Survey of mean nearest-neighbour distance and density across crystals that contain zirconium

Listed below are the mean nearest-neighbour distance and density of 7 crystals that contain zirconium, as obtained from calculations at the SevenNet-0+D3(BJ) level with SevenNet. The column for mean atomic mass is derived from the chemical formulae rather than from the calculations.

```
crystal             mean atomic mass (u)  mean nearest-neighbour distance (Å)  density (g/cm³)
ZrSi3S8 (C2/m)                        36                               2.3400              3.1
Ba2ZrPbO6 (P4/mmm)                    67                               2.3007              7.1
ZrHf3S8 (P-42m)                       74                               2.5436              6.1
ZrTiO4 (I-4m2)                        34                               1.9925              4.3
ZrGeO4 (Cmmm)                         38                               1.9442              5.6
Sr2ZrSnO6 (I4/m)                      48                               2.1827              5.8
ZrTiO4 (Pmma)                         34                               2.0181              4.7
```

For most pairs of crystals in the table, the one with the higher density also has the higher mean atomic mass. ZrTiO4 (Pmma) and ZrSi3S8 go against this tendency. ZrTiO4 (Pmma) has the higher density of the two (4.7 g/cm³ against 3.1 g/cm³). Yet its mean atomic mass is lower: 34 u against 36 u. Although the atoms of ZrSi3S8 are heavier, it is the less dense of the two. This follows from the volume per atom, which is 19.59 Å³ for ZrSi3S8 against 11.87 Å³ for ZrTiO4 (Pmma). Of all entries, Ba2ZrPbO6 has the highest density and ZrSi3S8 the lowest density, at 7.1 g/cm³ and 3.1 g/cm³ respectively.